GPAW 26.7.0 was used with PBE to calculate the maximum atomic spin moment, work function and density of states near the Fermi level of 6 films that contain niobium. The table gives the results.

\begin{tabular}{lrrrrr}
\hline
crystal & crystal structure & film & max. spin moment of an atom (μB) & work function (eV) & DOS within 0.2 eV of the Fermi level (states/eV per atom) \\
\hline
NbNi2Mo(001) & – & 11 Å, Nb at the surface & 0.00 & 4.171 & 1.20 \\
Nb2CoW2Mo(010) & – & 9 Å, Co at the surface & 0.92 & 4.271 & 1.03 \\
NbMnGe4(100) & – & 8 Å, Ge at the surface & 2.21 & 4.452 & 0.68 \\
NbMnGe2Sn2(100) & – & 8 Å, Sn at the surface & 2.37 & 4.412 & 0.66 \\
NbMnP2(10-10) & P-3m1 & 5.7 Å & 2.95 & 4.880 & 0.65 \\
NbMnAs2(10-10) & P-3m1 & 12.4 Å & 3.30 & 4.790 & 0.72 \\
\hline
\end{tabular}

In work function, NbMnP2(10-10) leads the table with 4.880 eV. NbNi2Mo(001) comes last with 4.171 eV. Crystals with a larger work function mostly have a larger maximum atomic spin moment as well. Check NbMnGe4(100) and NbMnGe2Sn2(100) for yourself. NbMnGe4(100) has the larger work function (4.452 eV, against 4.412 eV for NbMnGe2Sn2(100)), yet its maximum atomic spin moment (2.21 μB) is smaller than that of NbMnGe2Sn2(100) (2.37 μB).